Crystals of space group P3m1: c-axis thermal expansion coefficient at 300 K, transverse speed of sound and longitudinal speed of sound

We calculated the c-axis thermal expansion coefficient at 300 K, transverse speed of sound and longitudinal speed of sound of 10 crystals of space group P3m1 with PBEsol, using VASP, and collected the results in the table below.

```
crystal   c-axis thermal expansion coefficient at 300 K (×10⁻⁶/K)  transverse speed of sound (km/s)  longitudinal speed of sound (km/s)
GaInSb2                                                      5.65                               2.0                                3.70
Ga2BSb3                                                      6.27                               2.6                                4.43
AlGa2As3                                                     5.23                               3.0                                5.16
CaGaGeH                                                     24.37                               3.1                                5.03
In2SbP                                                       4.49                               2.1                                3.92
ZrSiC2                                                      −3.39                               3.4                                7.20
Si5Ge                                                        3.00                               4.6                                7.69
Al2SbP                                                       1.91                               3.1                                5.64
AlIn2N3                                                      2.60                               3.3                                6.29
CaGaSiH                                                     24.92                               3.6                                5.85
```

On the whole, the transverse speed of sound and the longitudinal speed of sound rise together, though not in every case. CaGaGeH and AlGa2As3 run the other way. The transverse speed of sound of CaGaGeH, at 3.1 km/s, is higher than the 3.0 km/s of AlGa2As3, yet the longitudinal speed of sound of CaGaGeH is lower, at 5.03 km/s against 5.16 km/s. In the table, 3 crystals contain silicon. Their mean longitudinal speed of sound is 6.91 km/s, compared with 4.88 km/s for the rest. The range of longitudinal speed of sound runs from 3.70 km/s for GaInSb2 up to 7.69 km/s for Si5Ge.